I ran HSE06@PBE calculations in GPAW for 6 crystals of three elements, and the table gives the resulting band gaps. The crystal structures had been relaxed with PBE before these calculations. The mean atomic mass was not a result of the calculations but followed from the formula.

```
crystal           band gap (eV)  mean atomic mass (u)
Li2Si2O5 (Ccc2)             7.0                  16.7
GeSn3O8 (R-3)               1.9                  46.4
Na2HgO2 (I4/mmm)            3.2                  55.7
K4I2O (I4/mmm)              2.7                  60.9
GaInP2 (Pmn2_1)             1.5                  61.6
Ga3As2P (Cm)                1.3                  65.0
```

Crystals with a larger band gap mostly had a lower mean atomic mass. One exception was Na2HgO2: its band gap was larger than that of GeSn3O8 (3.2 eV against 1.9 eV), yet its mean atomic mass was higher (55.7 u against 46.4 u).